We calculated minimum direct gaps for 16 crystals that contain germanium with PBEsol, using FLEUR MaX-R8.1, and put the results in the table below. All structures had already been relaxed with r2SCAN before these calculations. The mean atomic mass follows directly from the chemical formula, so no calculation was needed for it.

\begin{tabular}{lrrr}
\hline
crystal & structure & minimum direct gap (eV) & mean atomic mass (u) \\
\hline
SiGe2 & I-4m2 & 0.429 & 57.78 \\
MgGeO3 & Cmcm & 2.917 & 28.99 \\
MgGeN2 & R-3m & 2.871 & 31.24 \\
Si5Ge3 & Cmm2 & 0.325 & 44.79 \\
Si7Ge & P-43m & 0.292 & 33.65 \\
Li2MoGeO6 & R-3 & 2.559 & 27.85 \\
Si5GeSn2 & Cmm2 & 0.161 & 56.31 \\
ZrTiGe2O8 & Immm & 1.383 & 34.36 \\
Si3GeO8 & C2/m & 4.031 & 23.74 \\
CdGeO3 & R-3 & 1.818 & 46.61 \\
BeGeN2 & I-42d & 3.193 & 27.41 \\
Ge2SiN4 & spinel & 1.665 & 32.77 \\
Cs2Ge2O3 & R-3m & 0.929 & 65.58 \\
Si2GeC3 & P6\_3mc & 3.003 & 27.47 \\
Ti3NiPt2Ge3 & I-4m2 & 0.815 & 90.04 \\
Si2GeSnO8 & P-1 & 2.562 & 31.29 \\
\hline
\end{tabular}

- Minimum direct gap and mean atomic mass mostly pull in opposite directions in this table.
- It doesn't hold for Cs2Ge2O3 compared with Si7Ge. Its minimum direct gap is larger (0.929 eV against 0.292 eV), yet its mean atomic mass, at 65.58 u, is higher than that of Si7Ge, at 33.65 u.
- Of all the crystals listed, Si3GeO8 comes out with the largest minimum direct gap, 4.031 eV, while Si5GeSn2 has the smallest, 0.161 eV.